# Substitution energy, change in volume per atom and distance to the site's neighbours calculated for point defects in crystals that contain silicon

The table below lists the substitution energy, change in volume per atom and distance to the site's neighbours of 9 point defects in crystals that contain silicon. All values were calculated with PET-OMat-S in UPET.

```
crystal   crystal structure                      defect  substitution energy (eV)  change in volume (%)  mean distance to neighbours (Å)
Si4SnC5                 R3m  Al-doped, cell of 40 atoms                     0.957                 0.963                             2.01
Si2GeN4              P2_1/m   S-doped, cell of 28 atoms                     3.565                 3.599                             2.14
SiC             zinc blende  In-doped, cell of 32 atoms                     3.974                 3.352                             2.16
RuWSi                 P-62m  As-doped, cell of 27 atoms                     1.171                 0.685                             2.38
Si7Ge8Sn                 Cm  As-doped, cell of 32 atoms                     0.243                 0.103                             2.47
SiGe3                   R3m  Al-doped, cell of 28 atoms                     0.130                 0.818                             2.49
Si3Sn                 P-4m2  Ga-doped, cell of 32 atoms                     0.042                 0.562                             2.53
W3Si5Ge                Fmm2   V-doped, cell of 27 atoms                    -0.419                -0.523                             2.61
MoSi2                P6_222  Bi-doped, cell of 27 atoms                     4.168                 4.250                             2.78
```

The largest change in volume per atom in the table was found for Bi-doped MoSi2, at 4.250 %, while the smallest change in volume per atom was that of V-doped W3Si5Ge, at -0.523 %. When the crystals were compared, those with a higher substitution energy mostly also had a larger change in volume per atom. The trend was broken by In-doped SiC and S-doped Si2GeN4: although the substitution energy of In-doped SiC (3.974 eV) was higher than that of S-doped Si2GeN4 (3.565 eV), its change in volume per atom (3.352 %) was smaller than that of S-doped Si2GeN4 (3.599 %).

The defects had no charge, and the energies assumed that atoms were exchanged with the pure elements.